# Calculated effective electron mass and band gap for crystals that contain chlorine

We calculated the effective electron mass and band gap of 6 crystals that contain chlorine with PBE+D3(BJ), using GPAW with local orbitals, and the results are collected in the table. The mean atomic mass in the table is taken from the formula rather than from the calculations.

| crystal | structure | electron mass (mₑ) | mean atomic mass (u) | band gap (eV) |
|---|---|---|---|---|
| BeBrCl | Pban | 0.3 | 41 | 5.68 |
| NaSbI2Cl2 | P3m1 | 0.8 | 78 | 1.24 |
| ZnCd2Cl6 | C2/m | 0.7 | 56 | 3.61 |
| BeBrCl | Pbam | 0.3 | 41 | 5.74 |
| LiAgAu2Cl8 | P-1 | 1.0 | 66 | 0.44 |
| BeCl2 | Ibam | 0.4 | 27 | 6.62 |

Among the crystals, 3 contain beryllium. Their mean effective electron mass is 0.3 mₑ, whereas that of the others is 0.8 mₑ. On the whole, crystals with a larger effective electron mass have a smaller band gap, though there are exceptions. The tendency does not always hold. For BeCl2 the effective electron mass is 0.4 mₑ, for BeBrCl (Pban) it is 0.3 mₑ. The band gap of BeCl2 is 6.62 eV, which is larger than the 5.68 eV of BeBrCl (Pban). The band gaps here come from PBE+D3(BJ), which usually gives values smaller than measurement.